## Formation energy and mean nearest-neighbour distance of crystals of space group C2/m

The table below lists the formation energy and mean nearest-neighbour distance of 20 crystals of space group C2/m, all calculated with MACE-MPA-0 in MACE.

| crystal | formation energy (eV/atom) | mean nearest-neighbour distance (Å) |
|---|---|---|
| KTlO | -1.063 | 2.4875 |
| NaIn | -0.098 | 3.1940 |
| MgCd6O7 | -1.366 | 2.3054 |
| LaNbPb2O6 | -2.366 | 2.1648 |
| WMo4 | -0.001 | 2.7307 |
| Gd2O3 | -3.602 | 2.2839 |
| BaSbO3 | -2.169 | 2.2152 |
| Si3Ge2 | 0.016 | 2.3827 |
| FeNi3 | -0.035 | 2.5026 |
| Zr2CN | -1.253 | 2.3139 |
| Ni3Pd2 | 0.043 | 2.5484 |
| ZnSnO3 | -1.700 | 1.9998 |
| YCu3Au2O6 | -0.966 | 1.8932 |
| Sc5GaN6 | -1.614 | 2.2217 |
| TaGaN2O | -1.095 | 1.9442 |
| Fe4Ni | 0.026 | 2.4751 |
| YSc5N6 | -1.891 | 2.2405 |
| LiAg3Rh2O6 | -0.829 | 2.0478 |
| CoIr2Ru | 0.035 | 2.6591 |
| YScSi2O7 | -3.364 | 1.7406 |

By and large, the higher the formation energy, the larger the mean nearest-neighbour distance. YCu3Au2O6 and Gd2O3 go against this tendency. YCu3Au2O6 has the higher formation energy (-0.966 eV/atom against -3.602 eV/atom), yet its mean nearest-neighbour distance is smaller than that of Gd2O3: 1.8932 Å compared with 2.2839 Å. NaIn tops the list for mean nearest-neighbour distance with 3.1940 Å, while YScSi2O7 comes last with 1.7406 Å.